## Density of states near the Fermi level, volume per atom and density of crystals of space group I4/mcm

For 10 crystals of space group I4/mcm, the table gives density of states near the Fermi level, volume per atom and density as calculated with PBEsol in Quantum ESPRESSO. Unlike the other columns, the mean atomic mass comes from the formula alone.

| crystal | DOS within 0.2 eV of the Fermi level (states/eV per atom) | volume per atom (Å³) | mean atomic mass (u) | density (g/cm³) |
|---|---|---|---|---|
| Cr2B | 0.9 | 9.1 | 38.27 | 7.0 |
| Mn2B | 0.8 | 8.5 | 40.23 | 7.9 |
| Ni2B | 0.6 | 8.5 | 42.73 | 8.4 |
| CoMo2 | 1.0 | 13.6 | 83.61 | 10.2 |
| PdGe2 | 0.4 | 16.5 | 83.89 | 8.5 |
| Zr2Rh | 1.4 | 19.2 | 95.12 | 8.2 |
| In2Ag | 0.4 | 21.7 | 112.50 | 8.6 |
| Ta2B | 0.5 | 13.4 | 124.24 | 15.5 |
| Zr2Ir | 1.2 | 19.6 | 124.89 | 10.6 |
| Ta2Si | 0.6 | 15.8 | 129.99 | 13.7 |

In most cases, the crystals with the larger volume per atom also have the higher mean atomic mass. Exceptions exist. For PdGe2, the volume per atom is 16.5 Å³ and the mean atomic mass 83.89 u, for Ta2B they are 13.4 Å³ and 124.24 u, so the volume per atom of PdGe2 is larger while its mean atomic mass is lower. In2Ag is a further exception: its volume per atom is larger than that of Ta2Si (21.7 Å³ against 15.8 Å³), yet its mean atomic mass is lower (112.50 u against 129.99 u). CoMo2 and Ta2B have nearly the same volume per atom, 13.6 Å³ and 13.4 Å³, but clearly different mean atomic masses, 83.61 u and 124.24 u. Averaged over the 4 crystals that contain boron, the volume per atom is 9.9 Å³, against 17.7 Å³ for the others.